Table of density, effective hole mass and maximum zone-centre phonon frequency without LO shift for crystals of three elements

The table lists the density, effective hole mass and maximum zone-centre phonon frequency without LO shift of 7 crystals of three elements. I calculated all values with r2SCAN+rVV10 in VASP 6.6.1.

```
crystal          density (g/cm³)  hole mass (mₑ)  max. phonon at Γ, no LO shift (cm⁻¹)
W3Te5Se (Cm)               9.260            1.21                                260.06
CdPbO2 (P4mm)              8.532            0.96                                491.82
GeSnO2 (P4/nmm)            6.029            0.88                                556.44
MoSeS (P-6m2)              5.929            0.81                                459.54
GaInS2 (P-6m2)             4.332            0.46                                340.66
TiSiC2 (P3m1)              3.570            0.38                                751.19
In2SeS (P-6m2)             5.065            0.28                                281.16
```

The largest effective hole mass in the table belongs to W3Te5Se (1.21 mₑ), the smallest to In2SeS (0.28 mₑ). Where the effective hole mass is larger, the density is mostly higher too. Against this trend, GaInS2 has a density of 4.332 g/cm³, which is lower than the 5.065 g/cm³ of In2SeS, although its effective hole mass of 0.46 mₑ is larger than the 0.28 mₑ of In2SeS. For the crystals that contain sulfur, 3 in all, the mean effective hole mass comes to 0.52 mₑ, against 0.86 mₑ for the remaining ones.